### Poisson's ratio, density, band gap and lattice parameter a for a set of crystals of space group P-43m that contain antimony

Please find below the Poisson's ratio, density, band gap and lattice parameter a of 12 crystals of space group P-43m that contain antimony, which I calculated with PBEsol in VASP.

\begin{tabular}{lrrrr}
\hline
crystal & Poisson's ratio & density (g/cm³) & band gap (eV) & a (Å) \\
\hline
In4SbN3 & 0.3817 & 6.67 & 0.00 & 5.37 \\
Ga4SbN3 & 0.3461 & 6.14 & 0.00 & 4.93 \\
Mg4AgPd3Sb4 & 0.3310 & 6.67 & 0.00 & 6.32 \\
Nb4FeRu3Sb4 & 0.3232 & 9.05 & 0.22 & 6.07 \\
In4SbAs3 & 0.2987 & 5.61 & 0.00 & 6.20 \\
Hf4CoIr3Sb4 & 0.2953 & 12.79 & 1.21 & 6.20 \\
Mg4Ni3AgSb4 & 0.2795 & 6.28 & 0.00 & 6.12 \\
Al4Sb3As & 0.2725 & 4.12 & 0.73 & 6.05 \\
Al4SbAs3 & 0.2706 & 3.86 & 0.63 & 5.80 \\
Al3GaSb4 & 0.2681 & 4.54 & 0.42 & 6.16 \\
Ga4SbAs3 & 0.2488 & 5.38 & 0.00 & 5.78 \\
B4SbAs3 & 0.1618 & 5.51 & 0.90 & 4.90 \\
\hline
\end{tabular}

- The Poisson's ratio is highest for In4SbN3 and lowest for B4SbAs3, at 0.3817 and 0.1618.
- There is a general tendency for the Poisson's ratio to be higher where the density is higher.
- This does not hold for Hf4CoIr3Sb4 and Ga4SbN3. The density of Hf4CoIr3Sb4 is higher, at 12.79 g/cm³ against 6.14 g/cm³, but its Poisson's ratio is lower, at 0.2953 against 0.3461.
- For In4SbAs3 and B4SbAs3, the density hardly differs (5.61 g/cm³ against 5.51 g/cm³), while the Poisson's ratio differs clearly (0.2987 against 0.1618).

Measured band gaps are usually larger than those obtained with PBEsol.